**Selected films that contain cadmium: calculated band gap, surface energy and density of states near the Fermi level**

For each of 12 films that contain cadmium, the table gives the band gap, surface energy and density of states near the Fermi level as calculated with PBEsol in GPAW.

| crystal | crystal structure | film | band gap (eV) | surface energy (J/m²) | DOS within 0.2 eV of the Fermi level (states/eV per atom) |
|---|---|---|---|---|---|
| CdSiAs2(11-20) | R3m | 6.1 Å | 0.00 | 0.369 | 0.6 |
| Li2TlCd(110) | F-43m | 4.8 Å | 0.00 | 0.645 | 0.4 |
| Li3Cd(110) | Fm-3m | 13.9 Å | 0.00 | 0.655 | 0.5 |
| CdO(001) | rock salt | 21.2 Å | 0.00 | 0.683 | 0.2 |
| CdAu(11-20) | WC type | 9.1 Å | 0.00 | 0.818 | 0.3 |
| CdAg3(0001) | P6_3/mmc | 9.5 Å | 0.00 | 0.967 | 0.4 |
| YCdPt(110) | I4mm | 5.2 Å | 0.00 | 0.987 | 0.8 |
| ScAlCdAg(110) | F-43m | 4.7 Å | 0.00 | 1.135 | 0.7 |
| ZrCd2(110) | I4/mmm | 4.4 Å | 0.00 | 1.301 | 1.3 |
| La2CdPd4Pb(10-10) | P-3m1 | 8.1 Å | 0.00 | 1.328 | 0.7 |
| CdCoNiGe(110) | P4mm | 4.0 Å | 0.00 | 1.385 | 1.4 |
| Hf4CdPt(100) | C2/m | 5.6 Å | 0.00 | 2.737 | 2.1 |

Of the crystals listed, Hf4CdPt(100) has the highest surface energy (2.737 J/m²) and CdSiAs2(11-20) the lowest (0.369 J/m²). A higher surface energy mostly goes with a higher density of states near the Fermi level in these crystals. Counter to this, CdAu(11-20) combines a higher surface energy than CdSiAs2(11-20) (0.818 J/m² against 0.369 J/m²) with a lower density of states near the Fermi level (0.3 states/eV per atom against 0.6 states/eV per atom).